**Crystals with the zinc-blende structure and their effective hole masses**

Below you will find 7 crystals with the zinc-blende structure. Their effective hole masses were computed with mBJ in VASP. Structure relaxation was done beforehand, using PBEsol. The mean atomic mass column is not computed by the method. It is fixed by the formula of each crystal.

```
crystal  hole mass (mₑ)  mean atomic mass (u)
GaAs               0.18                 72.32
AlSb               0.23                 74.37
CdTe               0.30                120.00
BeTe               0.33                 68.31
ZnSe               0.40                 72.18
SiC                0.51                 20.05
BN                 0.56                 12.41
```

On the whole, a larger effective hole mass goes with a lower mean atomic mass in this table. Expect some exceptions. An example that breaks the pattern: CdTe (effective hole mass 0.30 mₑ, mean atomic mass 120.00 u) and GaAs (effective hole mass 0.18 mₑ, mean atomic mass 72.32 u). Although the effective hole mass of CdTe is larger, its mean atomic mass is higher.